## Computed mean nearest-neighbour distance, density of states near the Fermi level, formation energy and degree of spin polarisation near the Fermi level of crystals of space group P4/mmm

For 9 crystals of space group P4/mmm, PBEsol calculations in the unnamed code yield the mean nearest-neighbour distance, density of states near the Fermi level, formation energy and degree of spin polarisation near the Fermi level shown in the table.

| crystal | mean nearest-neighbour distance (Å) | DOS within 0.2 eV of the Fermi level (states/eV per atom) | formation energy (eV/atom) | degree of spin polarisation (%) |
|---|---|---|---|---|
| Ca2VMnO6 | 2.0051 | 0.2 | -2.596 | 31.94 |
| Sr2TiRuO6 | 2.0931 | 0.3 | -2.578 | 18.18 |
| La2ScRuO6 | 2.1378 | 0.4 | -2.751 | 11.54 |
| ZnCoPb2Se4 | 2.4850 | 0.6 | -0.106 | 71.57 |
| Ba2CrNiO6 | 2.0187 | 0.7 | -2.017 | 59.40 |
| Fe4CoPd5 | 2.6379 | 0.8 | -0.003 | 62.22 |
| Ti4NiRu5 | 2.5943 | 0.8 | -0.512 | 12.63 |
| Fe6AgPt | 2.5967 | 1.0 | 0.161 | 59.73 |
| FeNi6Pt | 2.4669 | 1.2 | -0.065 | 62.02 |

Fe6AgPt tops the table in formation energy with 0.161 eV/atom. La2ScRuO6 sits at the bottom with -2.751 eV/atom. In general, where the density of states near the Fermi level is higher, the formation energy is higher too. The trend fails for La2ScRuO6 against Ca2VMnO6: La2ScRuO6 leads in density of states near the Fermi level (0.4 states/eV per atom against 0.2 states/eV per atom), but its formation energy is lower (-2.751 eV/atom against -2.596 eV/atom). The 4 crystals that contain oxygen have a mean formation energy of -2.486 eV/atom, the others -0.105 eV/atom.